For 10 crystals of four elements, the volume per atom, elastic constant C33 and minimum direct gap were calculated in SIESTA at the PBE+D3 level and are listed in the table.

| crystal | volume per atom (Å³) | C33 (GPa) | minimum direct gap (eV) |
|---|---|---|---|
| K2Ag2TeSe (P4mm) | 28.31 | 42.96 | 0.7 |
| AlGaSbAs (P3m1) | 26.58 | 126.72 | 0.3 |
| Mg2CdHg2S5 (I-4m2) | 24.57 | 64.67 | 1.1 |
| NaAgBrCl (R3m) | 23.78 | 39.95 | 2.6 |
| ZnCdSeS (P3m1) | 23.59 | 120.20 | 0.8 |
| Na2Ag2TeSe (P4mm) | 23.40 | 61.53 | 0.3 |
| Bi2IBrO2 (P4mm) | 23.34 | 33.07 | 1.8 |
| Sb2IBrO2 (P4mm) | 22.12 | 34.09 | 1.5 |
| Li2Ag2TeSe (P4mm) | 19.95 | 48.48 | 0.4 |
| MgZnPF (P-6m2) | 17.55 | 165.67 | 0.3 |

Across the table the elastic constant C33 ranges from 33.07 GPa for Bi2IBrO2 to 165.67 GPa for MgZnPF. Sorting by minimum direct gap roughly reverses the order by elastic constant C33: a larger minimum direct gap mostly goes with a lower elastic constant C33. Compare Mg2CdHg2S5 and K2Ag2TeSe: the minimum direct gap of Mg2CdHg2S5 is larger (1.1 eV against 0.7 eV), while its elastic constant C33 of 64.67 GPa is higher than the 42.96 GPa of K2Ag2TeSe. Averaged over the 3 crystals that contain bromine, the elastic constant C33 is 35.70 GPa. For the rest it is 90.03 GPa. Down the group, the elastic constant C33 goes up at some steps and down at others (Li2Ag2TeSe 48.48 GPa, Na2Ag2TeSe 61.53 GPa, K2Ag2TeSe 42.96 GPa).